# Calculated change in volume per atom, maximum gap near the Fermi level and distance to the site's neighbours for point defects in crystals that contain oxygen

I ran HSE06 calculations in the unnamed code for 12 point defects in crystals that contain oxygen, and the table collects the resulting change in volume per atom, maximum gap near the Fermi level and distance to the site's neighbours.

```
crystal   crystal structure                      defect  change in volume (%)  max. gap near the Fermi level (eV)  mean distance to neighbours (Å)
TiO2               I4_1/amd  Gd-doped, cell of 30 atoms                   5.7                               2.585                            2.223
Ta2O5                  Pmmn                      25% Sb                  -0.7                               3.128                            1.973
ScVO4              I4_1/amd  Hf-doped, cell of 48 atoms                   2.2                               3.717                            1.929
In2O3                  R-3c  Cu-doped, cell of 30 atoms                  -2.2                               2.487                            2.046
SrZrO3                 Pnma                     8.33% P                   8.2                               1.315                            2.565
YTaO4                  P2/c                    12.5% Se                  17.7                               4.206                            2.498
GeO2                   Pbcn  Cu-doped, cell of 24 atoms                   0.5                               2.160                            1.913
Sc6TeO12                R-3  Ga-doped, cell of 38 atoms                  -0.6                               5.400                            2.078
LuVO4              I4_1/amd                     12.5% P                  14.5                               1.502                            2.184
HfO2               P4_2/nmc  Cr-doped, cell of 24 atoms                  -2.3                               4.270                            1.825
MgAl2O4                Cmcm                     6.25% S                   7.8                               5.455                            2.220
LaAsO4               I4_1/a  Sb-doped, cell of 60 atoms                   0.9                               5.660                            1.873
```

YTaO4 with 12.5% Se has the largest change in volume per atom here (17.7 %), while Cr-doped HfO2 sits at the other end with -2.3 %. The distance to the site's neighbours and the change in volume per atom largely move in step: the larger the one, the larger the other, as a rule.

Cu-doped In2O3 and Sb-doped LaAsO4 break the pattern. With 2.046 Å, Cu-doped In2O3 has the larger distance to the site's neighbours (against 1.873 Å for Sb-doped LaAsO4), while its change in volume per atom of -2.2 % is smaller than the 0.9 % of Sb-doped LaAsO4. Ga-doped Sc6TeO12 and Hf-doped ScVO4 also go against the trend. With 2.078 Å, the distance to the site's neighbours of Ga-doped Sc6TeO12 is larger than the 1.929 Å of Hf-doped ScVO4, but its change in volume per atom is smaller, at -0.6 % compared with 2.2 %.